We calculate lattice parameter a and net spin moment per atom for 10 crystals of space group I-43m that contain oxygen with PBE+U, running VASP 6.6.1, and list the results below. The column of mean atomic mass comes from the chemical formula alone.

```
crystal     a (Å)  mean atomic mass (u)  net moment per atom (μB)
Mn3Bi4O6F6   8.65                  63.7                      0.26
Mn3Sb4O6F6   8.55                  45.4                      0.26
Ba4V7O16    10.29                  43.0                      0.41
Mn3As4O6F6   8.43                  35.5                      0.26
Mn4Co3O6F6   8.12                  31.9                      0.37
Mg4V6WO16    9.41                  31.2                      0.44
K3CrO3      10.80                  31.0                      0.00
Ca4Cr6O13    9.18                  29.6                      0.78
Mg4Mn6O13    8.72                  27.6                      1.04
Mn3P4O6F6    8.33                  26.2                      0.26
```

Comparing the net spin moment per atom with the lattice parameter a across the table reveals no clear pattern. Averaged over the 6 crystals that contain manganese, the lattice parameter a is 8.47 Å, against 9.92 Å for the rest. Among these crystals, K3CrO3 shows the largest lattice parameter a (10.80 Å), while Mn4Co3O6F6 shows the smallest (8.12 Å).